# Calculation record: band gap and formation energy of crystals that contain tin

Listed below are 7 crystals that contain tin with their band gap and formation energy, calculated in Quantum ESPRESSO at the PBEsol level. The calculations do not determine the mean atomic mass, which the formula gives.

```
crystal,band gap (eV),formation energy (eV/atom),mean atomic mass (u)
ZrSiSnC (Pmn2_1),0.00,0.04,63
GeSnCO (R3m),0.39,0.01,55
SiSnC2 (R3m),0.88,0.40,43
La2ZnSnO6 (P4/mmm),0.97,-2.43,56
Zn2GeSnO6 (R3),1.44,-1.60,42
HfCd2SnO6 (R3),1.93,-2.04,62
BaSrHfSnO6 (P4_2/mmc),3.41,-2.86,62
```

Ordering the crystals by band gap shows that the formation energy is generally lower where the band gap is larger. Compared with ZrSiSnC, SiSnC2 has a larger band gap (0.88 eV against 0.00 eV) but a formation energy that is higher (0.40 eV/atom against 0.04 eV/atom). This pair runs against the tendency. The mean band gap is 0.42 eV among the 3 crystals that contain carbon and 1.94 eV among the others.